We calculated the shear modulus, elastic constant C12, elastic constant C44 and elastic constant C11 of 14 crystals of two elements. The method was optB88-vdW, and the runs were done in VASP 6.6.1.

```
crystal	structure	shear modulus (GPa)	C12 (GPa)	C44 (GPa)	C11 (GPa)
NbIr3	Cu3Au type	196.58	213	235.40	513.8
TiN	rock salt	190.32	126	164.96	597.3
HfIr3	Cu3Au type	152.32	215	201.66	415.1
YN	rock salt	124.96	82	124.54	333.0
GeO2	rutile	120.08	177	132.75	269.7
HfB	rock salt	90.31	61	57.65	399.9
TiNi3	Cu3Au type	89.63	148	106.35	286.9
AlNi	R-3m	57.12	100	61.36	206.6
AlN	P-6m2	50.48	262	31.47	414.6
ScAl	CsCl type	38.29	70	86.50	89.4
ScBi	rock salt	33.37	21	22.24	139.6
Zn3Pt	P-6m2	29.10	80	29.35	131.7
LaBi	rock salt	27.87	13	16.73	124.7
GeTe	R3m	23.13	20	26.25	85.4
```

NbIr3 has the highest shear modulus here, 196.58 GPa. GeTe has the lowest, 23.13 GPa. Put the shear modulus next to the elastic constant C44. Where the shear modulus is higher, the elastic constant C44 is mostly higher as well. HfB and ScAl break the pattern. The shear modulus of HfB is higher: 90.31 GPa against 38.29 GPa. But its elastic constant C44 is lower: 57.65 GPa against 86.50 GPa.